Calculated density, mean nearest-neighbour distance and band gap of crystals of space group P-42_1m

Calculations with PBEsol in VASP 6.6.1 provide the density, mean nearest-neighbour distance and band gap of 8 crystals of space group P-42_1m, which are set out in the table below. Whereas the other quantities were calculated, the mean atomic mass is obtained directly from the formula of each crystal.

| crystal | density (g/cm³) | mean nearest-neighbour distance (Å) | band gap (eV) | mean atomic mass (u) |
|---|---|---|---|---|
| ZrSiO4 | 4.99 | 1.84 | 2.7 | 31 |
| NaGe5 | 5.24 | 2.54 | 0.0 | 64 |
| BeTe3 | 5.60 | 2.66 | 0.3 | 98 |
| ZrGeO4 | 5.70 | 1.94 | 2.5 | 38 |
| ZrSnO4 | 6.06 | 2.08 | 2.6 | 46 |
| TaNbO4 | 8.01 | 2.01 | 0.0 | 56 |
| ZrHfN | 10.21 | 2.22 | 0.0 | 95 |
| IrWO4 | 11.03 | 1.95 | 0.0 | 73 |

As a rough tendency, rather than a strict rule, the mean atomic mass is lower for those crystals whose band gap is larger. BeTe3 runs against this tendency: its band gap of 0.3 eV is larger than that of NaGe5 (0.0 eV), yet its mean atomic mass, 98 u, is higher than the 64 u found for NaGe5. With PBEsol, band gaps generally come out smaller than in measurements.